We calculated the elastic constant C44, longitudinal speed of sound and transverse speed of sound of 16 crystals of space group P-3m1 with PBEsol, using VASP, and list them in the following table.

| crystal | C44 (GPa) | longitudinal speed of sound (km/s) | transverse speed of sound (km/s) |
|---|---|---|---|
| Sc5AlN6 | 152.7 | 10.0 | 6.04 |
| Al2GaInO6 | 118.5 | 7.8 | 4.18 |
| NbAl2Ru3 | 111.0 | 6.6 | 3.60 |
| Ce2TiO6 | 116.4 | 6.8 | 3.52 |
| Al2Ni | 59.4 | 6.5 | 3.40 |
| GaIn2N3 | 102.6 | 6.2 | 3.40 |
| Zr2PC | 62.5 | 6.6 | 3.37 |
| Zr3C2 | 31.3 | 6.0 | 3.16 |
| Sc2GaInO6 | 63.4 | 6.7 | 2.96 |
| Ni2Pd | 82.0 | 5.7 | 2.93 |
| BaMg2As2 | 40.6 | 4.8 | 2.88 |
| LiIrS2 | 31.7 | 4.5 | 2.55 |
| BaMg2Sb2 | 29.0 | 4.0 | 2.39 |
| La2S3 | 41.2 | 4.3 | 2.11 |
| Li2CuBr3 | 13.3 | 3.5 | 1.79 |
| SrCd2Bi2 | 6.4 | 2.6 | 1.26 |

Values of elastic constant C44 range from 6.4 GPa for SrCd2Bi2 to 152.7 GPa for Sc5AlN6. Crystals with a higher elastic constant C44 tend to have a higher longitudinal speed of sound as well. Compared with Al2Ni, Ni2Pd has a higher elastic constant C44 (82.0 GPa versus 59.4 GPa) and yet a lower longitudinal speed of sound (5.7 km/s versus 6.5 km/s). The mean elastic constant C44 is 110.4 GPa among the 4 crystals that contain aluminium and 51.7 GPa among the rest.